Using Quantum ESPRESSO 7.5 at the PBE level, we calculated the work function and mean nearest-neighbour distance of 11 films with (11-20) faces that contain ruthenium. The table summarizes the results.

```json
[
  {"crystal": "NaRuO2(11-20)", "crystal structure": "R-3m", "film": "4.7 Å", "work function (eV)": 2.933, "mean nearest-neighbour distance (Å)": 2.0614},
  {"crystal": "ZrRuN2(11-20)", "crystal structure": "R-3m", "film": "9.9 Å", "work function (eV)": 4.011, "mean nearest-neighbour distance (Å)": 2.1318},
  {"crystal": "RuMoN2(11-20)", "crystal structure": "P6_3/mmc", "film": "4.3 Å", "work function (eV)": 4.332, "mean nearest-neighbour distance (Å)": 2.0355},
  {"crystal": "RuMo(11-20)", "crystal structure": "WC type", "film": "5.5 Å", "work function (eV)": 4.348, "mean nearest-neighbour distance (Å)": 2.5916},
  {"crystal": "CuRu3(11-20)", "crystal structure": "P-6m2", "film": "4.1 Å", "work function (eV)": 4.361, "mean nearest-neighbour distance (Å)": 2.4780},
  {"crystal": "CoNiRu(11-20)", "crystal structure": "P3m1", "film": "3.9 Å", "work function (eV)": 4.383, "mean nearest-neighbour distance (Å)": 2.3846},
  {"crystal": "Ru(11-20)", "crystal structure": "hcp", "film": "8.2 Å", "work function (eV)": 4.411, "mean nearest-neighbour distance (Å)": 2.6067},
  {"crystal": "NiRu(11-20)", "crystal structure": "R-3m", "film": "6.6 Å", "work function (eV)": 4.598, "mean nearest-neighbour distance (Å)": 2.4869},
  {"crystal": "PdRuSi4(11-20)", "crystal structure": "R-3m", "film": "8.1 Å", "work function (eV)": 4.617, "mean nearest-neighbour distance (Å)": 2.4278},
  {"crystal": "RhRu(11-20)", "crystal structure": "R-3m", "film": "5.4 Å", "work function (eV)": 4.698, "mean nearest-neighbour distance (Å)": 2.5565},
  {"crystal": "IrRu(11-20)", "crystal structure": "WC type", "film": "9.6 Å", "work function (eV)": 4.734, "mean nearest-neighbour distance (Å)": 2.6102}
]
```

- A larger mean nearest-neighbour distance mostly goes with a larger work function.
- Compared with PdRuSi4(11-20), RuMo(11-20) has a larger mean nearest-neighbour distance, 2.5916 Å against 2.4278 Å, and nevertheless a smaller work function, 4.348 eV against 4.617 eV.
- The largest work function belongs to IrRu(11-20) (4.734 eV), the smallest to NaRuO2(11-20) (2.933 eV).